# Table of band gaps for crystals that contain bismuth

For 10 crystals that contain bismuth, the band gaps were calculated with r2SCAN+D3(BJ) using VASP 6.6.1, and the results are given below. Geometries were taken from a prior relaxation with PBE+D3(BJ). No calculation is needed for the mean atomic mass, which follows from the formula.

```
crystal           band gap (eV)  mean atomic mass (u)
Bi5SbTe9 (Cm)              0.41                   154
BiSbI6 (R-3)               2.35                   137
Bi3SbTe3Se3 (Pm)           0.57                   137
BiI (rock salt)            0.00                   168
BiSBr (Pnma)               2.23                   107
BiSe (P-3m1)               0.00                   144
BiSe (NiAs type)           0.00                   144
Bi2TeSeS (R3m)             0.38                   131
BiI (CsCl type)            0.00                   168
Bi3SbS6 (R-3m)             0.58                    94
```

The mean atomic mass and the band gap tend to move in opposite directions: a higher mean atomic mass usually goes with a smaller band gap. BiSbI6 departs from this pattern relative to Bi3SbS6. Its mean atomic mass is higher, 137 u against 94 u, while its band gap is larger, 2.35 eV against 0.58 eV.